For each of 16 crystals of three elements, the table gives the elastic constant C12, shear modulus and minimum direct gap, computed with PBE using the VASP code.

| crystal | structure | C12 (GPa) | shear modulus (GPa) | minimum direct gap (eV) |
|---|---|---|---|---|
| Li3SbTe4 | P-43m | 2 | 3.4 | 0.852 |
| Cs2TeI6 | Fm-3m | 5 | 3.7 | 1.720 |
| CsRbI2 | R-3m | 5 | 4.4 | 3.806 |
| K4SnS4 | P-43m | 10 | 7.8 | 1.899 |
| Sc2CdS4 | I-4 | 19 | 9.2 | 2.627 |
| CsRbF2 | R-3m | 15 | 11.4 | 5.525 |
| Al4Sb3As | P3m1 | 34 | 29.7 | 0.224 |
| KSbO3 | R-3 | 75 | 31.9 | 2.810 |
| LiBeP | P4/nmm | 8 | 43.1 | 1.593 |
| Ca2FeH6 | Fm-3m | 24 | 44.2 | 1.426 |
| AlGa3P4 | P-4m2 | 26 | 50.3 | 1.685 |
| Zr2SN2 | P6_3/mmc | 142 | 71.2 | 1.647 |
| Ga2InN3 | P6_3mc | 96 | 78.5 | 0.453 |
| NaNbO3 | P4/mbm | 68 | 103.4 | 1.924 |
| Mg4ZnO5 | I4/m | 86 | 105.2 | 3.638 |
| B3PN2 | I-4m2 | 50 | 249.0 | 1.643 |

Zr2SN2 has the highest elastic constant C12 in the table, 142 GPa, and Li3SbTe4 the lowest elastic constant C12, 2 GPa. As a loose trend, the elastic constant C12 is higher in those crystals whose shear modulus is higher. One pair that breaks the pattern is B3PN2 and Zr2SN2. Although B3PN2 has a higher shear modulus (249.0 GPa, compared with 71.2 GPa for Zr2SN2), its elastic constant C12 is lower (50 GPa, compared with 142 GPa).